Each row gives the calculated minimum optical phonon frequency, maximum zone-centre phonon frequency without LO shift and volume per atom for one of 10 crystals that contain niobium. The calculations used PET-OMAD-S, run in UPET 0.3.1.

| crystal | min. optical phonon at Γ (cm⁻¹) | max. phonon at Γ, no LO shift (cm⁻¹) | volume per atom (Å³) |
|---|---|---|---|
| NbW2 (CdI2 type) | 147 | 220.9 | 16.2 |
| Nb3W (Pmma) | 79 | 236.6 | 17.0 |
| NbW2Mo (Imm2) | 143 | 254.0 | 16.0 |
| NbAgSi2 (P4/nmm) | 33 | 336.5 | 15.3 |
| NbWMo2Si8 (I-4m2) | 150 | 406.4 | 13.6 |
| TaNbN2 (Pmm2) | 191 | 568.7 | 10.7 |
| Nb7MoN8 (Pmmm) | -315 | 610.1 | 10.4 |
| NbVB (P3m1) | 227 | 633.9 | 12.8 |
| Nb2VCN2 (I4mm) | 122 | 658.5 | 10.1 |
| TaNbSiC (R3m) | 130 | 663.5 | 13.8 |

The volume per atom and the maximum zone-centre phonon frequency without LO shift broadly move in opposite directions across the table. TaNbSiC and TaNbN2 depart from this. TaNbSiC has the larger volume per atom (13.8 Å³ against 10.7 Å³), yet its maximum zone-centre phonon frequency without LO shift is higher (663.5 cm⁻¹ against 568.7 cm⁻¹). NbWMo2Si8 and TaNbSiC are close in volume per atom, at 13.6 Å³ and 13.8 Å³, yet well apart in maximum zone-centre phonon frequency without LO shift, at 406.4 cm⁻¹ and 663.5 cm⁻¹.

Negative entries in the table denote imaginary phonon frequencies. Their presence indicates that the structure is not stable in this form.